# Phosphorus vacancies: maximum shift of a host atom and outward shift of the neighbours

The following table gives the maximum shift of a host atom and outward shift of the neighbours for 20 phosphorus vacancies. Every entry is the result of an r2SCAN calculation performed with VASP 6.6.1.

| crystal | crystal structure | defect | max. shift of a host atom (Å) | mean outward shift of neighbours (Å) |
|---|---|---|---|---|
| Al4AsP3 | Pm | P vacancy (site 1 of 3), cell of 31 atoms | 0.3 | -0.19 |
| Al5SbAs2P2 | Imm2 | P vacancy (site 2 of 2), cell of 29 atoms | 0.2 | -0.15 |
| Al2Ga2SbAs2P | Fmm2 | P vacancy, cell of 31 atoms | 0.5 | -0.14 |
| Al3SbP2 | Cc | P vacancy (site 2 of 2), cell of 35 atoms | 0.5 | -0.15 |
| Ta2Nb4AsP5 | Cm | P vacancy (site 2 of 5), cell of 35 atoms | 0.1 | 0.02 |
| HfRuP | P-62m | P vacancy (next to 6 Hf and 3 Ru), cell of 26 atoms | 0.2 | -0.08 |
| AlInSbP | R3m | P vacancy, cell of 27 atoms | 0.6 | -0.26 |
| Al2InPN2 | P3m1 | P vacancy, cell of 23 atoms | 0.2 | -0.11 |
| In3Sb2P | Imm2 | P vacancy, cell of 29 atoms | 0.5 | -0.16 |
| Cd2AsP3 | C2 | P vacancy (next to 2 P), cell of 23 atoms | 0.7 | -0.59 |
| Al2GaP3 | P3m1 | P vacancy (next to 4 Al), cell of 23 atoms | 0.3 | -0.15 |
| Al3Ga2P5 | Cm | P vacancy (site 1 of 5), cell of 29 atoms | 0.2 | -0.19 |
| AlGaIn2AsP3 | Amm2 | P vacancy (next to 1 Al, 1 Ga and 2 In), cell of 31 atoms | 0.6 | -0.14 |
| Nb2PC | P6_3/mmc | P vacancy, cell of 31 atoms | 0.1 | 0.04 |
| Al4SbP3 | Amm2 | P vacancy (site 1 of 2), cell of 31 atoms | 0.8 | -0.06 |
| NbP | I4_1md | P vacancy, cell of 35 atoms | 0.1 | 0.02 |
| Sr3P4 | Fdd2 | P vacancy (8-fold site), cell of 27 atoms | 0.1 | 0.02 |
| LaYP2O8 | I-4m2 | P vacancy (site 2 of 2), cell of 35 atoms | 0.4 | -0.16 |
| ZrP | rock salt | P vacancy, cell of 31 atoms | 0.1 | 0.13 |
| Sr3P2O8 | R-3m | P vacancy, cell of 51 atoms | 1.7 | -0.33 |

Looking down the table, I see that the crystals with a larger maximum shift of a host atom mostly show a smaller outward shift of the neighbours. Consider the P vacancy in Al4SbP3 and the P vacancy in Al3Ga2P5. The maximum shift of a host atom is 0.8 Å for the P vacancy in Al4SbP3 and 0.2 Å for the P vacancy in Al3Ga2P5, so the P vacancy in Al4SbP3 has the larger maximum shift of a host atom. Its outward shift of the neighbours, however, is larger: -0.06 Å, as against -0.19 Å.

Of the crystals in the table, the P vacancy in ZrP has the largest outward shift of the neighbours, 0.13 Å, and the P vacancy in Cd2AsP3 the smallest, -0.59 Å. If I take only the 3 crystals that contain niobium, the mean outward shift of the neighbours comes to 0.03 Å. The remaining crystals give a mean of -0.16 Å.